Using VASP 6.6.1 with SCAN, we computed the ionisation energy, band gap and electron affinity for a set of 13 films with (11-20) faces, listed in the table that follows. Structural relaxation was done in a separate step with PBE, ahead of these calculations.

```
crystal          crystal structure              film  ionisation energy (eV)  band gap (eV)  electron affinity (eV)
AlInBiSb(11-20)                R3m             6.9 Å                    4.72            0.2                    4.57
Al3Sb2As(11-20)               P3m1             6.4 Å                    5.26            0.3                    4.99
GaInSb2(11-20)                P3m1             9.1 Å                    4.91            1.0                    3.91
Ge(11-20)                 P6_3/mmc  12.2 Å, H-capped                    4.52            1.0                    3.50
Mg2PBr(11-20)                  R3m            16.9 Å                    5.27            1.2                    4.04
GaInAsP(11-20)                 R3m             8.3 Å                    5.30            1.4                    3.93
Cs6IClO2(11-20)              P-6m2            16.2 Å                    2.30            1.6                    0.68
ScGaN2(11-20)                 P3m1             5.1 Å                    4.60            1.8                    2.85
Al2PN(11-20)                  P3m1             7.0 Å                    5.56            1.9                    3.63
MgAlGaO4(11-20)                R3m             4.8 Å                    6.80            3.2                    3.60
AlN(11-20)                wurtzite             6.3 Å                    6.09            3.2                    2.85
BN(11-20)                 wurtzite            12.8 Å                    6.95            4.5                    2.44
CsNaCl2(11-20)                R-3m             6.7 Å                    5.77            4.7                    1.06
```

On the whole, the band gap and the electron affinity run against each other: where the band gap is larger, the electron affinity tends to be smaller. An exception to this trend shows up with MgAlGaO4(11-20) and Cs6IClO2(11-20). Although MgAlGaO4(11-20) has the larger band gap of the two (3.2 eV against 1.6 eV), its electron affinity is larger, at 3.60 eV against 0.68 eV.

GaInAsP(11-20) and Ge(11-20) break the pattern as well: GaInAsP(11-20) has the larger band gap (1.4 eV against 1.0 eV), yet its electron affinity is larger than that of Ge(11-20) (3.93 eV against 3.50 eV). Of all the crystals, 3 contain antimony. Their mean band gap is 0.5 eV, against 2.5 eV for the remaining ones.